Using PBEsol in VASP 6.6.1, we computed the elastic constant C12, elastic constant C13 and longitudinal speed of sound of 12 crystals of space group I-4m2. The table summarizes what came out.

```
crystal	C12 (GPa)	C13 (GPa)	longitudinal speed of sound (km/s)
GaIn2Sb2P	23.3	40	4.0
BeCd2Te2Se	26.2	42	3.7
Mg3Be2Se4S	26.8	49	5.1
Mg3Hg2Se5	31.2	43	3.6
Zn2CdSe3	31.5	51	4.1
Mg3SeS2	32.0	49	5.5
AlB2P3	33.6	77	9.6
Zn3Se2S	33.9	57	4.7
Ga2BP3	36.7	70	7.0
InB2P3	55.9	75	7.2
Si5C	63.4	77	9.0
Sc2AlN3	73.0	142	8.3
```

Of the crystals listed, AlB2P3 has the highest longitudinal speed of sound (9.6 km/s) and Mg3Hg2Se5 has the lowest longitudinal speed of sound (3.6 km/s). The table shows a positive tendency between elastic constant C13 and longitudinal speed of sound. A higher elastic constant C13 mostly comes with a higher longitudinal speed of sound. Mg3Hg2Se5 and GaIn2Sb2P go against this tendency. The elastic constant C13 of Mg3Hg2Se5 (43 GPa) is higher than that of GaIn2Sb2P (40 GPa), yet its longitudinal speed of sound (3.6 km/s) is lower than the longitudinal speed of sound of GaIn2Sb2P (4.0 km/s). A second exception is Zn3Se2S, which has a higher elastic constant C13 than Mg3SeS2 (57 GPa against 49 GPa), yet its longitudinal speed of sound is lower than that of Mg3SeS2 (4.7 km/s against 5.5 km/s). Group the rows into the 6 crystals that contain selenium and the rest. The first group has a mean longitudinal speed of sound of 4.5 km/s, the second a mean of 7.5 km/s.